For 15 crystals that contain palladium, we calculated the entropy at 298 K and minimum optical phonon frequency with PBEsol, using Quantum ESPRESSO. The results are collected in the table below. Unlike the other columns, the mean atomic mass is fixed by the formula and was not calculated.

```json
[
  {"crystal": "CdPdF6 (R-3)", "entropy at 298 K (J/(K·mol of atoms))": 26, "mean atomic mass (u)": 41.6, "min. optical phonon at Γ (cm⁻¹)": 115},
  {"crystal": "LiPd (WC type)", "entropy at 298 K (J/(K·mol of atoms))": 27, "mean atomic mass (u)": 56.7, "min. optical phonon at Γ (cm⁻¹)": 193},
  {"crystal": "PdS (P4_2/mmc)", "entropy at 298 K (J/(K·mol of atoms))": 28, "mean atomic mass (u)": 69.2, "min. optical phonon at Γ (cm⁻¹)": 111},
  {"crystal": "ScAlPd2 (Heusler)", "entropy at 298 K (J/(K·mol of atoms))": 35, "mean atomic mass (u)": 71.2, "min. optical phonon at Γ (cm⁻¹)": 103},
  {"crystal": "LiPd2Ge (Heusler)", "entropy at 298 K (J/(K·mol of atoms))": 33, "mean atomic mass (u)": 73.1, "min. optical phonon at Γ (cm⁻¹)": 132},
  {"crystal": "ScGaPd2 (Heusler)", "entropy at 298 K (J/(K·mol of atoms))": 39, "mean atomic mass (u)": 81.9, "min. optical phonon at Γ (cm⁻¹)": 100},
  {"crystal": "MgPdSb (half-Heusler)", "entropy at 298 K (J/(K·mol of atoms))": 36, "mean atomic mass (u)": 84.2, "min. optical phonon at Γ (cm⁻¹)": 152},
  {"crystal": "CaPd2 (cubic Laves)", "entropy at 298 K (J/(K·mol of atoms))": 37, "mean atomic mass (u)": 84.3, "min. optical phonon at Γ (cm⁻¹)": 69},
  {"crystal": "LiPd2Sn (Heusler)", "entropy at 298 K (J/(K·mol of atoms))": 35, "mean atomic mass (u)": 84.6, "min. optical phonon at Γ (cm⁻¹)": 121},
  {"crystal": "VPd2 (Immm)", "entropy at 298 K (J/(K·mol of atoms))": 32, "mean atomic mass (u)": 87.9, "min. optical phonon at Γ (cm⁻¹)": 142},
  {"crystal": "ScPd2Sn (Heusler)", "entropy at 298 K (J/(K·mol of atoms))": 42, "mean atomic mass (u)": 94.1, "min. optical phonon at Γ (cm⁻¹)": 81},
  {"crystal": "ZrPd2 (I4/mmm)", "entropy at 298 K (J/(K·mol of atoms))": 38, "mean atomic mass (u)": 101.4, "min. optical phonon at Γ (cm⁻¹)": 135},
  {"crystal": "HfAlPd2 (Heusler)", "entropy at 298 K (J/(K·mol of atoms))": 41, "mean atomic mass (u)": 104.6, "min. optical phonon at Γ (cm⁻¹)": 84},
  {"crystal": "BaPd5 (P6/mmm)", "entropy at 298 K (J/(K·mol of atoms))": 41, "mean atomic mass (u)": 111.6, "min. optical phonon at Γ (cm⁻¹)": 60},
  {"crystal": "HfInPd2 (Heusler)", "entropy at 298 K (J/(K·mol of atoms))": 44, "mean atomic mass (u)": 126.5, "min. optical phonon at Γ (cm⁻¹)": 93}
]
```

- Crystals with a higher mean atomic mass tend to have a higher entropy at 298 K as well, although the trend is not strict.
- An example that departs from the trend is VPd2. Its mean atomic mass of 87.9 u lies above the 81.9 u of ScGaPd2, yet its entropy at 298 K is lower: 32 J/(K·mol of atoms) against 39 J/(K·mol of atoms).
- Taking only the 3 crystals that contain lithium, the mean entropy at 298 K comes to 32 J/(K·mol of atoms). Over all other entries it is 37 J/(K·mol of atoms).